Results for point defects in crystals that contain titanium: distance to the site's neighbours and change in volume per atom

The values below were calculated, not measured. They cover distance to the site's neighbours and change in volume per atom for 12 point defects in crystals that contain titanium and were obtained with r2SCAN in VASP.

| crystal | crystal structure | defect | mean distance to neighbours (Å) | change in volume (%) |
|---|---|---|---|---|
| Ba2TiSnO6 | Amm2 | 16.7% F | 2.2384 | 4.850 |
| Ti | P6/mmm | 11.1% Sc | 2.9224 | 3.442 |
| TiMo7 | Cmmm | 7.14% Nb | 2.7525 | 0.879 |
| ZrTiNO | R3m | 14.3% Nb | 2.2899 | 0.739 |
| BaSrTi2O6 | Amm2 | 8.33% F | 2.1226 | 0.715 |
| TiWSi2 | P-6m2 | 12.5% Ga | 2.8238 | 0.618 |
| TiRu | CsCl type | 12.5% W | 2.6670 | 0.186 |
| Ba3Ti2O7 | Fmm2 | H-doped, cell of 24 atoms | 2.1751 | 0.091 |
| SrTiO3 | I4/mcm | Rh-doped, cell of 40 atoms | 1.9799 | 0.046 |
| HfTi2CN2 | P3m1 | 12.5% V | 2.1621 | −0.820 |
| Ti3VAl2C2 | P3m1 | 25% N | 2.0556 | −0.900 |
| Ti6CN5 | P2/m | 16.7% V | 2.1110 | −1.677 |

At the top of the range in distance to the site's neighbours stood Ti with 11.1% Sc with 2.9224 Å, and at the bottom Rh-doped SrTiO3 with 1.9799 Å. On the whole, a larger distance to the site's neighbours went with a larger change in volume per atom in this table. TiWSi2 with 12.5% Ga and Ba2TiSnO6 with 16.7% F did not fit the tendency. TiWSi2 with 12.5% Ga had the larger distance to the site's neighbours, 2.8238 Å against 2.2384 Å, and still the smaller change in volume per atom, 0.618 % against 4.850 %. Crystals that contain oxygen, 5 in all, averaged 2.1612 Å in distance to the site's neighbours, against 2.4992 Å for the remaining ones.